Calculation setup: vdW-DF-C09, code SIESTA 5.4.2. The table gives transverse speed of sound and volume per atom for 12 crystals that contain oxygen.

| crystal | structure | transverse speed of sound (km/s) | volume per atom (Å³) |
|---|---|---|---|
| Li2SbPO6 | R-3 | 4.6 | 9.1 |
| CuO | rock salt | 2.7 | 9.2 |
| RuO2 | Pa-3 | 4.6 | 9.4 |
| ZnCuO2 | P4/mmm | 3.2 | 9.4 |
| TiO2 | Pa-3 | 4.9 | 9.5 |
| IrO2 | Pa-3 | 3.4 | 9.6 |
| TaCuO3 | R-3c | 2.8 | 11.0 |
| YGaO3 | cubic perovskite | 4.2 | 11.1 |
| Sr2SiO4 | I4/mmm | 4.1 | 12.0 |
| ScAlBi2O6 | R3 | 2.8 | 13.2 |
| WS2O | P4/mmm | 3.5 | 20.7 |
| Sr3SiO | Pm-3m | 3.3 | 24.9 |

I see no consistent connection between transverse speed of sound and volume per atom in these data. Of all entries, TiO2 has the highest transverse speed of sound, at 4.9 km/s. CuO has the lowest, at 2.7 km/s. 3 of the crystals contain copper. Their mean transverse speed of sound is 2.9 km/s, compared with 3.9 km/s for the rest.